### Table of maximum gap near the Fermi level and maximum atomic spin moment, point defects in crystals that contain hydrogen

This table covers 8 point defects in crystals that contain hydrogen. The columns give maximum gap near the Fermi level and maximum atomic spin moment, calculated with PBE in VASP 6.6.1. The structures used here come from a relaxation with PBEsol. That step came first.

| crystal | crystal structure | defect | max. gap near the Fermi level (eV) | max. spin moment of an atom (μB) |
|---|---|---|---|---|
| Ca2HN | P-3m1 | H vacancy, cell of 35 atoms | 0.354 | 0.038 |
| MgH2 | Imma | H vacancy (2-fold site), cell of 71 atoms | 1.219 | 0.053 |
| RbH | rock salt | H vacancy, cell of 31 atoms | 2.098 | 0.016 |
| Cs2PtH6 | Fm-3m | Sb-doped, cell of 36 atoms | 2.517 | 0.158 |
| BaHCl | P4/nmm | H interstitial, cell of 25 atoms | 2.571 | 0.088 |
| MgAl2H8 | – | Cd-doped, sheet, cell of 44 atoms | 2.679 | 0.303 |
| NaLi2H3 | P-3m1 | Ca-doped, cell of 54 atoms | 3.465 | 0.207 |
| Mg3H2Cl4 | I4/mmm | Mg vacancy (4-fold site), cell of 35 atoms | 3.921 | 0.105 |

A larger maximum gap near the Fermi level mostly goes with a larger maximum atomic spin moment. The Mg vacancy in Mg3H2Cl4 and Cd-doped MgAl2H8 break the trend. The maximum gap near the Fermi level is larger for the Mg vacancy in Mg3H2Cl4 (3.921 eV) than for Cd-doped MgAl2H8 (2.679 eV). The maximum atomic spin moment is smaller for the Mg vacancy in Mg3H2Cl4 (0.105 μB) than for Cd-doped MgAl2H8 (0.303 μB). Cd-doped MgAl2H8 has the largest maximum atomic spin moment in the table, 0.303 μB. The smallest maximum atomic spin moment belongs to the H vacancy in RbH, with 0.016 μB.